## Crystals of two elements: Young's modulus, longitudinal speed of sound, Debye temperature and minimum optical phonon frequency

The table below lists the Young's modulus, longitudinal speed of sound, Debye temperature and minimum optical phonon frequency of 13 crystals of two elements, as calculated with PBEsol in SIESTA 5.4.2.

| crystal | Young's modulus (GPa) | longitudinal speed of sound (km/s) | elastic Debye temperature (K) | min. optical phonon at Γ (cm⁻¹) |
|---|---|---|---|---|
| AlP (wurtzite) | 111.81 | 7.832 | 524.10 | 98.10 |
| Mg2Pb (antifluorite) | 61.00 | 3.737 | 237.68 | 180.45 |
| Si3Pb (P-4m2) | 92.80 | 4.813 | 310.86 | 73.95 |
| TaP (WC type) | 328.01 | 5.876 | 450.87 | 342.83 |
| TiO2 (I4_1/amd) | 158.62 | 8.326 | 576.76 | 131.67 |
| NbMo (Cmmm) | 229.64 | 6.048 | 393.92 | 195.58 |
| HgTe (wurtzite) | 40.43 | 2.949 | 141.48 | 23.26 |
| TaMo (Cmmm) | 230.97 | 5.088 | 325.76 | 173.65 |
| TiZn3 (Cu3Au type) | 164.39 | 5.504 | 409.58 | 175.07 |
| La3In (Cu3Au type) | 57.45 | 3.249 | 187.68 | 45.47 |
| ReW3 (Immm) | 422.12 | 5.351 | 382.36 | 106.18 |
| In2Cd (antifluorite) | 16.43 | 2.674 | 101.79 | 92.51 |
| WSe3 (P-1) | 81.30 | 3.645 | 237.23 | 34.76 |

The minimum optical phonon frequency ranges from 23.26 cm⁻¹ for HgTe to 342.83 cm⁻¹ for TaP. A higher minimum optical phonon frequency is usually accompanied by a higher Young's modulus in this table. Not every pair follows the trend. Mg2Pb, whose minimum optical phonon frequency is higher than that of ReW3 (180.45 cm⁻¹ versus 106.18 cm⁻¹), has a Young's modulus of 61.00 GPa, which is lower than the 422.12 GPa found for ReW3. Similarly, whereas In2Cd has a higher minimum optical phonon frequency than WSe3 (92.51 cm⁻¹ and 34.76 cm⁻¹ respectively), the Young's modulus of In2Cd is lower than that of WSe3, with values of 16.43 GPa and 81.30 GPa.